We run SIESTA with optB88-vdW on 7 crystals of space group P2/m that contain molybdenum and report their calculated lattice parameter b and volume per atom in the table.

| crystal | b (Å) | volume per atom (Å³) |
|---|---|---|
| TiTaMo2 | 4.401 | 16.5 |
| TaWMo2 | 4.503 | 16.4 |
| TaNbMo2 | 4.502 | 16.9 |
| Nb3MoSi8 | 4.662 | 14.8 |
| MoSnS4 | 3.491 | 21.2 |
| W3MoSi8 | 4.599 | 14.0 |
| Ti3MoSi8 | 4.587 | 14.5 |

- Of all entries, Nb3MoSi8 has the largest lattice parameter b, at 4.662 Å, and MoSnS4 has the smallest, at 3.491 Å.
- Crystals with a larger volume per atom mostly have a smaller lattice parameter b.
- An exception is TaNbMo2, whose volume per atom of 16.9 Å³ is larger than that of TiTaMo2 (16.5 Å³), while its lattice parameter b, 4.502 Å, is larger than that of TiTaMo2, 4.401 Å.
- For the 3 crystals that contain silicon, the mean lattice parameter b is 4.616 Å, while the remaining crystals average 4.224 Å.